Calculated effective electron mass, transverse speed of sound and shear modulus of crystals of space group P1

This table covers 7 crystals of space group P1. The columns give effective electron mass, transverse speed of sound and shear modulus, calculated with PBEsol in the unnamed plane-wave code.

```
crystal        electron mass (mₑ)  transverse speed of sound (km/s)  shear modulus (GPa)
ScGaSiGeO7                  0.439                             3.780                62.53
Zr2HfSi3N8                  1.049                             3.572                72.68
Al2Ga3InAs2N4               0.123                             3.490                66.83
Ga4In2As3P3                 0.046                             2.847                40.28
Mg2GeSnAsP3                 0.130                             2.749                26.66
ScAlCu2SeS3                 0.786                             2.205                19.17
Ge3Se5O                     0.615                             1.777                15.03
```

The transverse speed of sound and the effective electron mass show no clear relation in this table. Split the table by whether the crystals contain arsenic. The 3 that do have a mean effective electron mass of 0.100 mₑ. The others have a mean of 0.722 mₑ. The effective electron mass is largest for Zr2HfSi3N8 (1.049 mₑ) and smallest for Ga4In2As3P3 (0.046 mₑ).